**Formation energy, density and lattice parameter a, crystals of space group P4/nmm that contain carbon**

The table lists formation energy, density and lattice parameter a for 7 crystals of space group P4/nmm that contain carbon, calculated with PET-OMat-S in UPET.

| crystal | formation energy (eV/atom) | density (g/cm³) | a (Å) |
|---|---|---|---|
| ScHgC2 | 0.310 | 6.795 | 3.69 |
| ScAuC2 | 0.252 | 8.226 | 3.68 |
| ScPdC2 | -0.106 | 5.988 | 3.60 |
| ScAgC2 | 0.161 | 5.699 | 3.60 |
| LiScC2 | -0.345 | 2.922 | 3.36 |
| YMnC | -0.291 | 5.748 | 3.34 |
| ZrTiC2 | -0.822 | 5.763 | 3.23 |

The highest formation energy belongs to ScHgC2 (0.310 eV/atom), the lowest formation energy to ZrTiC2 (-0.822 eV/atom). Formation energy tends to be higher where lattice parameter a is larger. LiScC2 and YMnC go against this: LiScC2 has the larger lattice parameter a (3.36 Å against 3.34 Å) but the lower formation energy (-0.345 eV/atom against -0.291 eV/atom).